Calculated densities of states near the Fermi level of crystals of space group Amm2

The table lists the densities of states near the Fermi level of 8 crystals of space group Amm2, calculated with optB88-vdW in VASP. All calculations start from structures previously relaxed with PBE. The mean atomic mass follows directly from the composition and is not a calculated quantity.

```
crystal      mean atomic mass (u)  DOS within 0.2 eV of the Fermi level (states/eV per atom)
Pd2Pt4Ge3                  134.56                                                      0.268
Ni2Pt4Ge3                  123.96                                                      0.295
Hf3CoPd2Ge3                113.90                                                      0.597
Co2Pt4Ge3                  124.01                                                      0.704
Ti3CoPd2Ge3                 70.36                                                      0.789
Ti3Co2NiSi3                 44.93                                                      0.811
Nb3CoPd2Ge3                 85.38                                                      0.811
Ta2Co3Mo3                  103.32                                                      1.261
```

- Ta2Co3Mo3 has the highest density of states near the Fermi level in the table (1.261 states/eV per atom), and Pd2Pt4Ge3 has the lowest density of states near the Fermi level (0.268 states/eV per atom).
- Crystals with a higher density of states near the Fermi level tend to have a lower mean atomic mass.
- Ta2Co3Mo3 has a higher density of states near the Fermi level than Ti3CoPd2Ge3, 1.261 states/eV per atom against 0.789 states/eV per atom, but a higher mean atomic mass, 103.32 u against 70.36 u. This runs against the trend.
- Crystals that contain platinum, 3 in total, average 0.422 states/eV per atom in density of states near the Fermi level. The remaining crystals average 0.854 states/eV per atom.